Point defects in crystals that contain tungsten: change in volume per atom and distance to the site's neighbours

The calculations cover 13 point defects in crystals that contain tungsten. They were run with r2SCAN+rVV10 in the unnamed code. The table collects the resulting change in volume per atom and distance to the site's neighbours.

\begin{tabular}{lrrrr}
\hline
crystal & crystal structure & defect & change in volume (\%) & mean distance to neighbours (Å) \\
\hline
AlWO4 & C2/m & Br-doped, cell of 36 atoms & 5.3 & 2.3496 \\
NbWS4 & P-6m2 & Bi-doped, cell of 24 atoms & 4.1 & 2.6602 \\
WMoSe2S2 & P-6m2 & Sc-doped, cell of 24 atoms & 2.2 & 2.5099 \\
WSi2 & I4/mmm & Au-doped, cell of 27 atoms & 2.0 & 2.6620 \\
WO3 & P6/mmm & 16.7\% Ag & 0.8 & 1.9844 \\
WMoN2 & P3m1 & C-doped, cell of 32 atoms & 0.2 & 2.1496 \\
WMoSeS3 & P3m1 & Re-doped, cell of 24 atoms & 0.0 & 2.3867 \\
Re3WO12 & Pmm2 & 8.33\% N & -0.7 & 1.6919 \\
Ir3W & P6\_3/mmc & Ni-doped, cell of 24 atoms & -0.8 & 2.7017 \\
WMo3Te5S3 & Cm & P-doped, cell of 24 atoms & -1.0 & 2.3839 \\
Al2WMo5 & P-4m2 & Mn-doped, cell of 32 atoms & -1.0 & 2.8406 \\
WMoTe4 & P-6m2 & Sb-doped, cell of 24 atoms & -1.4 & 2.7318 \\
SrWO4 & I4\_1/a & 25\% Lu & -6.1 & 2.3534 \\
\hline
\end{tabular}

Of all crystals in the table, Mn-doped Al2WMo5 has the largest distance to the site's neighbours, at 2.8406 Å. The smallest distance to the site's neighbours belongs to Re3WO12 with 8.33% N, at 1.6919 Å. There is no clear tendency linking the change in volume per atom to the distance to the site's neighbours here. The 4 crystals that contain oxygen have a mean distance to the site's neighbours of 2.0948 Å. The others have a mean of 2.5585 Å.